The table below lists the outward shift of the neighbours and maximum shift of a host atom of 10 sulfur vacancies, calculated with GFN1-xTB in tblite 0.8.0.

| crystal | crystal structure | defect | mean outward shift of neighbours (Å) | max. shift of a host atom (Å) |
|---|---|---|---|---|
| NbW2MoS8 | P-6m2 | S vacancy (site 2 of 4), cell of 35 atoms | -0.103 | 0.16 |
| W2MoSe2S4 | Cm | S vacancy (site 1 of 4), cell of 26 atoms | -0.081 | 0.14 |
| WSeS | Pm | S vacancy (site 4 of 4), cell of 23 atoms | -0.058 | 0.08 |
| PtS | P4_2/mmc | S vacancy, −0.75% biaxial strain in the (001) plane, cell of 31 atoms | -0.634 | 0.65 |
| W2Mo2Se5S3 | P3m1 | S vacancy (site 3 of 3), cell of 35 atoms | -0.151 | 0.19 |
| WMoSe3S | P3m1 | S vacancy, cell of 23 atoms | -0.058 | 0.07 |
| W4Se3S5 | Pm | S vacancy (site 2 of 5), cell of 23 atoms | -0.058 | 0.08 |
| NbWMo2S8 | Pmm2 | S vacancy (next to 2 Mo and 1 Nb), cell of 23 atoms | -0.213 | 0.30 |
| WMoS4 | Pm | S vacancy (site 2 of 4), cell of 35 atoms | -0.084 | 0.17 |
| Nb3S4 | P6_3/m | S vacancy (6-fold site), cell of 27 atoms | -0.071 | 0.08 |

There is a general tendency for the maximum shift of a host atom to fall as the outward shift of the neighbours rises, though not in every case. The S vacancy in WMoS4 and the S vacancy in NbW2MoS8 go against this. The outward shift of the neighbours of the S vacancy in WMoS4 is larger (-0.084 Å against -0.103 Å), but its maximum shift of a host atom is larger than that of the S vacancy in NbW2MoS8 (0.17 Å against 0.16 Å).